**Table of shortest interatomic distance, width of the top valence band and density for a set of crystals that contain iodine**

We ran r2SCAN calculations in the unnamed code for 10 crystals that contain iodine. The table gives the resulting shortest interatomic distance, width of the top valence band and density for each of them.

| crystal | shortest distance (Å) | top valence band width (eV) | density (g/cm³) |
|---|---|---|---|
| CsI (CsCl type) | 3.99 | 1.2 | 4.4 |
| TlI (CsCl type) | 3.68 | 1.7 | 7.2 |
| KI (rock salt) | 3.55 | 0.6 | 3.1 |
| NaI (rock salt) | 3.23 | 0.9 | 3.7 |
| CsPbI3 (cubic perovskite) | 3.17 | 1.4 | 4.7 |
| CsSnI3 (cubic perovskite) | 3.11 | 2.4 | 4.3 |
| NaI (zinc blende) | 3.07 | 0.5 | 2.8 |
| LiI (rock salt) | 3.01 | 1.3 | 4.1 |
| CsGeI3 (R3m) | 2.75 | 1.7 | 4.4 |
| CuI (zinc blende) | 2.61 | 1.6 | 5.8 |

There is a general tendency for a larger width of the top valence band to come with a higher density, with some exceptions. Not every crystal fits, though. CsPbI3 has a density of 4.7 g/cm³ against 4.3 g/cm³ for CsSnI3, but its width of the top valence band, at 1.4 eV, is smaller than the 2.4 eV of CsSnI3.